# Mean nearest-neighbour distance and surface energy across films that contain silver

Below are 17 films that contain silver. The mean nearest-neighbour distance and surface energy in the table come from MACE-MPA-0 calculations run in MACE.

| crystal | crystal structure | film | mean nearest-neighbour distance (Å) | surface energy (J/m²) |
|---|---|---|---|---|
| Co2Cu2Ag(001) | C2/m | 4.3 Å | 2.466 | 2.5 |
| Zn4Ni3Ag(010) | Cmmm | 6.0 Å | 2.501 | 1.6 |
| Mn2NiAg(110) | P4/mmm | 8.1 Å | 2.556 | 1.4 |
| LaCoAgGe2(100) | I-4m2 | 6.3 Å | 2.577 | 1.0 |
| AgAu(11-20) | WC type | 4.4 Å | 2.838 | 0.8 |
| Ag3Pd(111) | Cu3Au type | 9.4 Å | 2.860 | 0.8 |
| Al4Ag3(100) | C2/m | 5.7 Å | 2.747 | 0.8 |
| AlAg(11-20) | WC type | 8.9 Å | 2.719 | 0.8 |
| Ag2O3(010) | Fdd2 | 6.5 Å | 2.010 | 0.8 |
| Al3CuAg(11-20) | P3m1 | 4.2 Å | 2.564 | 0.8 |
| ZnAg2SnO4(010) | C2/m | 6.4 Å | 2.041 | 0.7 |
| ZnAg3(0001) | P6_3/mmc | 6.9 Å | 2.882 | 0.7 |
| CaAg(001) | Cmcm | 7.0 Å | 3.017 | 0.6 |
| FeAgAs(001) | P4/nmm | 12.2 Å | 2.475 | 0.6 |
| In4NiAg(100) | I422 | 10.0 Å | 2.720 | 0.5 |
| ZnAg2SiSe4(100) | I-4 | 12.0 Å | 2.379 | 0.4 |
| AgPS3(110) | C2/m | 22.6 Å | 2.147 | 0.0 |

The mean nearest-neighbour distance does not follow the surface energy in any clear way across these crystals. CaAg(001) has the largest mean nearest-neighbour distance in the table at 3.017 Å, and Ag2O3(010) the smallest mean nearest-neighbour distance at 2.010 Å.